## Band gaps across crystals of space group P-4m2 that contain antimony

We ran LDA calculations in SIESTA on 10 crystals of space group P-4m2 that contain antimony, and the table shows the resulting band gaps. The crystal structures used here had been relaxed beforehand with PBEsol. Note on the columns: the mean atomic mass follows from the formula alone and does not depend on the calculations. Band gaps calculated with LDA are usually smaller than measured ones.

| crystal | mean atomic mass (u) | band gap (eV) |
|---|---|---|
| Al2SbP | 51.7 | 0.527 |
| Al2SbAs | 62.7 | 0.666 |
| Al3BSb4 | 72.3 | 0.257 |
| Al3GaSb4 | 79.7 | 0.828 |
| NbVFe2Sb2 | 83.2 | 0.188 |
| Al3InSb4 | 85.4 | 0.902 |
| Mn2CuAgSb2 | 87.5 | 0.000 |
| In2SbP | 95.6 | 0.000 |
| In2SbAs | 106.6 | 0.000 |
| GaInSb2 | 107.0 | 0.000 |

Averaged over the 5 crystals that contain aluminium, the band gap is 0.636 eV, compared with 0.038 eV for the rest. Crystals with a larger band gap mostly have a lower mean atomic mass, although the trend is not strict. One exception to this is Al3InSb4, which has a larger band gap than Al2SbP (0.902 eV against 0.527 eV), yet its mean atomic mass of 85.4 u is higher than the 51.7 u of Al2SbP.